### Computed values for films that contain indium: band gap and mean nearest-neighbour distance

Here is what I got for 19 films that contain indium. The table lists their band gap and mean nearest-neighbour distance, all calculated with PBE in VASP.

```
crystal	crystal structure	film	band gap (eV)	mean nearest-neighbour distance (Å)
Sc4GaIn(11-20)	P-6m2	5.0 Å	0.00	2.9229
InAs(010)	rock salt	10.2 Å	0.00	2.8031
Y2Al9In(0001)	–	8 Å, Y at the surface	0.00	2.8788
In3As2N(110)	–	13 Å, N at the surface	0.00	2.4339
InAg(100)	–	7 Å, In at the surface	0.00	2.9603
Al3In2Co5Cu5(100)	–	7 Å, In at the surface	0.00	2.4966
Al3InCu2(110)	Fmm2	6.6 Å	0.00	2.5676
In2Ag(0001)	–	7 Å, In at the surface	0.00	2.9167
InCuTe2(110)	I-42d	6.7 Å	0.54	2.6110
In5As2P3(11-20)	R3m	6.4 Å	0.66	2.5923
InP(10-10)	wurtzite	14.6 Å	0.85	2.5465
In2O3(10-11)	R-3c	9.2 Å	0.87	2.0868
Al2InSb2As(11-20)	P3m1	8.7 Å	0.89	2.6244
InCuSeS(010)	Cc	4.1 Å	1.33	2.3615
GaInO3(100)	C2/m	12.9 Å	1.61	1.9300
MgGaInO4(11-20)	R3m	8.5 Å	1.64	1.9759
ScZnInO4(11-20)	R3m	8.6 Å	1.72	2.0105
AlInSbN3(100)	–	10 Å, Sb at the surface	1.85	1.9841
InAgS2(11-20)	R-3m	3.8 Å	2.72	2.3697
```

Crystals with a larger mean nearest-neighbour distance mostly have a smaller band gap, though not in every case. It doesn't hold for every pair. For Al2InSb2As(11-20) I get a mean nearest-neighbour distance of 2.6244 Å and a band gap of 0.89 eV, for In3As2N(110) a mean nearest-neighbour distance of 2.4339 Å and a band gap of 0.00 eV, so Al2InSb2As(11-20) has the larger mean nearest-neighbour distance but its band gap is larger. With a mean nearest-neighbour distance of 2.3615 Å for InCuSeS(010) and 2.3697 Å for InAgS2(11-20), the two are close, yet the band gap comes out at 1.33 eV and 2.72 eV.